**Table of work function and density of states near the Fermi level for films with (10-10) faces**

This table covers 14 films with (10-10) faces. Its columns give the work function and density of states near the Fermi level. The numbers come from LDA calculations run in GPAW 26.7.0. Keep in mind how the structures were prepared. They were relaxed earlier with PBEsol.

| crystal | crystal structure | film | work function (eV) | DOS within 0.2 eV of the Fermi level (states/eV per atom) |
|---|---|---|---|---|
| Ba4Mg7In(10-10) | – | 11 Å, In at the surface | 2.72 | 0.93 |
| V2C(10-10) | CdI2 type | 12.4 Å | 3.55 | 0.81 |
| Mg2PtSi(10-10) | – | 7 Å, Mg at the surface | 3.90 | 0.45 |
| HfFeGe(10-10) | P-62m | 5.6 Å | 4.10 | 0.84 |
| HfAl2(10-10) | P6_3/mmc | 4.5 Å | 4.12 | 0.81 |
| AuSn(10-10) | NiAs type | 15.0 Å | 4.35 | 0.42 |
| Ni3BiAs2(10-10) | – | 9 Å, Bi at the surface | 4.36 | 0.73 |
| ZrTaC2(10-10) | R-3m | 5.6 Å | 4.36 | 0.56 |
| MgInPtSi(10-10) | – | 7 Å, In at the surface | 4.54 | 0.43 |
| PdTe2(10-10) | CdI2 type | 17.5 Å | 5.05 | 0.46 |
| NiAs(10-10) | – | 9 Å, As at the surface | 5.11 | 0.68 |
| CoSe(10-10) | NiAs type | 12.3 Å | 5.13 | 0.86 |
| NiCu(10-10) | R-3m | 5.7 Å | 5.15 | 1.30 |
| Pd3Te4Se2(10-10) | – | 10 Å, Se at the surface | 5.48 | 0.41 |

The density of states near the Fermi level and the work function do not follow each other in any clear way. Knowing one does not tell you the other in this table.